For 11 point defects in crystals that contain indium, the defect formation energy and gap between filled and empty levels were calculated with CP2K 2026.2 at the PBE level. The results are given in the table.

| crystal | crystal structure | defect | defect formation energy (eV) | gap between filled and empty levels (eV) |
|---|---|---|---|---|
| GaInO3 | R32 | H interstitial, cell of 41 atoms | 0.989 | 0.000 |
| GaIn3N4 | P3m1 | Ga interstitial, cell of 33 atoms | 4.868 | 0.000 |
| GaInS2 | – | S vacancy (next to 3 Ga), sheet, cell of 35 atoms | 3.021 | 0.771 |
| GaInAsP | I2_12_12_1 | P-on-Ga antisite, cell of 32 atoms | 2.176 | 0.000 |
| Al2In2As3P | Fmm2 | P-on-Al antisite, cell of 40 atoms | 2.527 | 0.530 |
| InAlN2 | R3m | N vacancy (next to 1 Al), cell of 27 atoms | 1.564 | 0.000 |
| Y3Sc4InN8 | Pm | Y-on-Sc antisite (site 3 of 4), cell of 32 atoms | 0.481 | 0.470 |
| GaIn5N6 | P3m1 | H interstitial, cell of 37 atoms | 0.381 | 0.000 |
| AlGa2InO6 | Cm | In-on-Ga antisite (site 2 of 2), cell of 30 atoms | 1.550 | 1.952 |
| KInS2 | R-3m | In-on-K antisite, cell of 28 atoms | 1.682 | 1.523 |
| CrInH2O4 | Pm | In vacancy, cell of 31 atoms | 3.717 | 0.328 |

From the values obtained, no clear connection between the gap between filled and empty levels and the defect formation energy is found. All defects are neutral. Their energies are given for atoms exchanged with the pure elements.